For 11 crystals of the CdI2 type I computed the density and lattice parameter a with BEEF-vdW in VASP, and the results are collected in the table below.

```
crystal  density (g/cm³)  a (Å)
Hf2N               13.14  3.232
Ti2N                4.87  3.000
SiTe2               5.34  3.815
Hf2O               13.27  3.223
Ti2O                5.00  2.973
Zr2N                6.61  3.289
Se2C                5.30  3.124
Cu2Ir              13.29  2.675
Ni2Pt              13.27  2.678
Cu2Rh               9.68  2.666
CoNi2               8.85  2.495
```

In this table the density and the lattice parameter a show no clear relation to each other. The lattice parameter a is largest for SiTe2, at 3.815 Å, and smallest for CoNi2, at 2.495 Å. Going down the group in the series Ti2N 3.000 Å, Zr2N 3.289 Å, Hf2N 3.232 Å, the lattice parameter a neither rises nor falls consistently.